For 13 crystals that contain oxygen, the density, minimum direct gap and effective electron mass were calculated with PBEsol using ABINIT 10.8.3 and are given below.

| crystal | density (g/cm³) | minimum direct gap (eV) | electron mass (mₑ) |
|---|---|---|---|
| Al3InO6 (R3) | 5.127 | 3.7 | 0.4 |
| GaInO3 (R3c) | 6.992 | 1.8 | 0.2 |
| TiGeO4 (P-42_1m) | 5.169 | 1.5 | 1.3 |
| Sr2HfSnO6 (I4/m) | 7.086 | 4.2 | 0.4 |
| Li5SbO5 (C2/m) | 3.667 | 3.3 | 0.5 |
| Tl2MoO6 (P-31m) | 8.675 | 1.1 | 0.4 |
| GeO2 (P3_221) | 4.256 | 3.2 | 0.4 |
| ScBO3 (R-3c) | 3.477 | 4.3 | 1.4 |
| AlInO3 (I4/mcm) | 6.370 | 0.8 | 0.2 |
| LiScO2 (P4_12_12) | 2.738 | 4.3 | 0.6 |
| KClO3 (P2_1/m) | 2.349 | 5.4 | 2.0 |
| AlPO4 (I-4) | 2.146 | 5.7 | 0.6 |
| HfTiSn2O8 (C2/m) | 6.942 | 2.0 | 0.5 |

Crystals with a higher density tend to have a smaller minimum direct gap. An exception is formed by Sr2HfSnO6 and TiGeO4: Sr2HfSnO6 has the higher density (7.086 g/cm³ against 5.169 g/cm³), yet its minimum direct gap is larger (4.2 eV against 1.5 eV). A further exception is formed by GaInO3 and AlInO3: GaInO3 has the higher density of the two (6.992 g/cm³ against 6.370 g/cm³), yet its minimum direct gap is larger than that of AlInO3 (1.8 eV against 0.8 eV).